# Ionisation energy and minimum direct gap for a set of films with (100) faces that contain oxygen

This section reports the ionisation energy and minimum direct gap of 16 films with (100) faces that contain oxygen. The values were computed at the RPBE level using GPAW. Each crystal structure had first been relaxed using PBEsol.

| crystal | crystal structure | film | ionisation energy (eV) | minimum direct gap (eV) |
|---|---|---|---|---|
| HfO2(100) | P4_2/nmc | 5.3 Å | 4.41 | 2.53 |
| Sr2ZrTiO6(100) | I4/m | 11.2 Å | 6.03 | 2.98 |
| Li2GeO3(100) | Cmc2_1 | 9.6 Å | 6.04 | 3.94 |
| Zr3Se2O4(100) | – | 8 Å, Se at the surface | 6.31 | 2.09 |
| Al3InO6(100) | – | 12 Å, In at the surface | 6.34 | 3.23 |
| AgIO4(100) | I-42m | 7.8 Å | 6.38 | 0.47 |
| Ga3InO6(100) | – | 12 Å, In at the surface | 6.71 | 2.23 |
| AlGa3O6(100) | – | 12 Å, Al at the surface | 6.73 | 2.60 |
| Al2O3(100) | – | 12 Å, Al at the surface | 6.77 | 4.65 |
| Al3GaO6(100) | – | 12 Å, Ga at the surface | 6.98 | 3.96 |
| Ga2O3(100) | C2/m | 6.0 Å | 7.04 | 2.31 |
| ZrO2(100) | – | 8 Å, O at the surface | 7.19 | 3.72 |
| TaNO(100) | C2/m | 6.2 Å | 7.26 | 2.36 |
| SnSiO4(100) | I-4 | 10.5 Å | 7.82 | 2.72 |
| GeSnO4(100) | Cmmm | 6.5 Å | 7.89 | 1.19 |
| SiO2(100) | Pna2_1 | 5.1 Å | 8.26 | 5.76 |

The minimum direct gap ranges from 0.47 eV for AgIO4(100) to 5.76 eV for SiO2(100). Knowing the minimum direct gap of a crystal in this table says little about its ionisation energy.